For 10 films with (100) faces, we calculated density of states near the Fermi level, work function and surface energy with PBEsol, using SIESTA 5.4.2. The results are given in the following table.

```
crystal        crystal structure   film  DOS within 0.2 eV of the Fermi level (states/eV per atom)  work function (eV)  surface energy (J/m²)
BaZn2Sn2(100)             P4/nmm  9.5 Å                                                       0.32               3.275                  0.811
TiPtSi2(100)              Pmn2_1  8.0 Å                                                       0.52               4.385                  1.403
TaGa3(100)                I4/mmm  7.6 Å                                                       0.47               4.374                  1.738
NiPdSi2(100)              Pmn2_1  8.5 Å                                                       0.40               4.686                  1.946
NiPtSi2(100)              Pmn2_1  7.0 Å                                                       0.40               4.778                  2.038
ZrCuSi2(100)              P4/nmm  7.4 Å                                                       0.57               4.189                  2.269
TiSi2(100)                  Fddd  6.0 Å                                                       0.72               3.814                  2.488
HfSi(100)                   Pnma  3.4 Å                                                       0.82               2.770                  2.748
Ni3Mo(100)                  Pmmn  4.2 Å                                                       0.84               4.792                  2.819
NbMo(100)                   P2/m  3.7 Å                                                       1.15               3.468                  3.169
```

Among these crystals, NbMo(100) has the highest surface energy (3.169 J/m²), while BaZn2Sn2(100) has the lowest (0.811 J/m²). The surface energy and the density of states near the Fermi level tend to rise together: a higher surface energy usually comes with a higher density of states near the Fermi level. An exception is found in NiPtSi2(100) and TiPtSi2(100). The surface energy is 2.038 J/m² for NiPtSi2(100) and 1.403 J/m² for TiPtSi2(100), so NiPtSi2(100) has the higher surface energy, while its density of states near the Fermi level, 0.40 states/eV per atom, is lower than that of TiPtSi2(100), 0.52 states/eV per atom.